Computed values for crystals that contain tin: effective electron mass, band gap and effective hole mass

The following table gives calculated values for 11 crystals that contain tin: the effective electron mass, band gap and effective hole mass, obtained with LDA in VASP. The geometry of each crystal was taken from a previous relaxation with r2SCAN.

```
crystal,structure,electron mass (mₑ),band gap (eV),hole mass (mₑ)
Mg2GeSnAs4,I-4,0.05,0.518,0.13
Mg2GeSnAs2P2,C2,0.09,0.951,0.21
ZnGa2SnN4,I-42m,0.10,0.747,0.24
Cd2SiSnP4,I-4,0.09,0.991,0.25
Mg2GeSnP4,I-4,0.15,1.403,0.28
Si7SnC8,Pm,0.36,1.483,0.67
CaCu2SnSe3S,Cm,0.10,0.356,0.68
Y4Hf2TiSnO14,C2/m,1.56,2.942,1.08
Y4HfTi2SnO14,C2/m,1.54,2.907,1.11
Si3SnO8,C2/m,0.39,3.435,1.30
Al2SnPbO6,R3,0.55,1.208,1.78
```

- Crystals with a larger effective hole mass tend to have a larger effective electron mass as well, though not without exception.
- The trend does not hold for Si3SnO8 and Y4Hf2TiSnO14. Although Si3SnO8 has the larger effective hole mass, 1.30 mₑ compared with 1.08 mₑ, its effective electron mass of 0.39 mₑ is smaller than that of Y4Hf2TiSnO14, 1.56 mₑ.
- If we take only the 4 crystals that contain oxygen, the mean effective electron mass is 1.01 mₑ. The crystals outside this group give a mean of 0.13 mₑ.